Table of shear modulus, volume per atom and bulk modulus for crystals that contain fluorine

For 8 crystals that contain fluorine, we calculated the shear modulus, volume per atom and bulk modulus with PET-OMat-S+D3(BJ), running UPET. Here is what came out.

```
crystal,structure,shear modulus (GPa),volume per atom (Å³),bulk modulus (GPa)
RbMnF3,cubic perovskite,30.30,15.7,61.49
K2MgFeF6,C2/m,30.12,13.8,58.18
Li2TiF6,P4_2/mnm,32.21,10.7,56.21
K2MgSnF6,C2/m,19.92,15.7,46.90
BiF5,I4/m,17.81,15.7,23.29
PF5,I4/m,13.58,12.4,21.30
AsF5,I4/m,12.99,13.7,19.03
CsF,P6_3/mmc,3.35,33.1,17.64
```

None of the other crystals reaches the shear modulus of Li2TiF6, which is 32.21 GPa, and none goes below that of CsF, which is 3.35 GPa. As a rough rule here, the higher the bulk modulus, the higher the shear modulus. A case that breaks the pattern is RbMnF3 next to Li2TiF6. Its bulk modulus is higher, 61.49 GPa compared with 56.21 GPa, and still its shear modulus is lower, 30.30 GPa compared with 32.21 GPa.